Crystals that contain magnesium: calculated band gap and mean nearest-neighbour distance

We calculated the band gap and mean nearest-neighbour distance of 8 crystals that contain magnesium with r2SCAN in VASP 6.6.1, and the table collects the results.

```
crystal,structure,band gap (eV),mean nearest-neighbour distance (Å)
MgAgBi,half-Heusler,0.00,2.888
Mg4AuRh3,Im-3m,0.00,2.702
Mg4Te3S,Cm,2.45,2.628
MgAl2Cu,Cmcm,0.00,2.519
Mg2AlCuS4,I-42m,2.63,2.316
Mg4ZnHgO6,P-3m1,1.49,2.133
La2MgTiO6,P4/mmm,2.27,2.075
Mg6WSeO12,R-3,3.50,1.903
```

A larger band gap tends to go with a smaller mean nearest-neighbour distance in this table. For Mg4Te3S and Mg4ZnHgO6, the band gap is 2.45 eV and 1.49 eV, and the mean nearest-neighbour distance is 2.628 Å and 2.133 Å. Here the crystal with the larger band gap has the larger mean nearest-neighbour distance, against the tendency. Another exception is Mg2AlCuS4 compared with La2MgTiO6. Although Mg2AlCuS4 has the larger band gap, 2.63 eV against 2.27 eV for La2MgTiO6, it has a larger mean nearest-neighbour distance: 2.316 Å against 2.075 Å. The largest mean nearest-neighbour distance belongs to MgAgBi, at 2.888 Å. The smallest belongs to Mg6WSeO12, at 1.903 Å.

Not all of these crystals have been made, and calculations like these cannot show whether they can be.